# Calculated elastic constant C11, elastic constant C13, bulk modulus and shear modulus for crystals that contain arsenic

The table below lists 12 crystals that contain arsenic with their elastic constant C11, elastic constant C13, bulk modulus and shear modulus. All values were calculated with WC in SIESTA.

| crystal | C11 (GPa) | C13 (GPa) | bulk modulus (GPa) | shear modulus (GPa) |
|---|---|---|---|---|
| ZrAs (P6_3/mmc) | 190.5 | 101.79 | 131 | 71.7 |
| Al2AsP (R3m) | 141.5 | 40.33 | 77 | 42.1 |
| Ga2AsP (P3m1) | 142.4 | 33.27 | 76 | 46.5 |
| Y2Be3As4 (P-6m2) | 141.0 | 32.10 | 72 | 33.8 |
| Mg3Sn2As2O2 (I4/mmm) | 135.9 | 35.40 | 67 | 37.5 |
| Mg3Pb2As2O2 (I4/mmm) | 138.2 | 36.03 | 67 | 42.5 |
| LiBeAs (P4/nmm) | 170.6 | 26.06 | 63 | 39.0 |
| Al2SbAs (P3m1) | 107.1 | 30.28 | 60 | 32.0 |
| Ga2SbAs (P3m1) | 104.5 | 26.23 | 58 | 32.5 |
| Li3As (P6_3/mmc) | 98.2 | 3.89 | 38 | 33.5 |
| Zn2AsI (R3m) | 82.7 | 12.60 | 35 | 15.6 |
| Li4AsH (I4_1/a) | 40.7 | 17.17 | 29 | 12.0 |

The elastic constant C13 is highest for ZrAs (101.79 GPa) and lowest for Li3As (3.89 GPa). In most cases, the crystal with the higher elastic constant C13 also has the higher bulk modulus. Mg3Pb2As2O2 and Ga2AsP go against this tendency. With an elastic constant C13 of 36.03 GPa, Mg3Pb2As2O2 is above Ga2AsP (33.27 GPa), while the bulk modulus of Mg3Pb2As2O2, 67 GPa, is lower than that of Ga2AsP, 76 GPa. A further case that runs against the tendency: Li4AsH has a higher elastic constant C13 than Li3As (17.17 GPa and 3.89 GPa), and still its bulk modulus is lower, at 29 GPa compared with 38 GPa for Li3As. Averaged over the 3 crystals that contain lithium, the elastic constant C13 is 15.71 GPa. For the remaining crystals the mean is 38.67 GPa.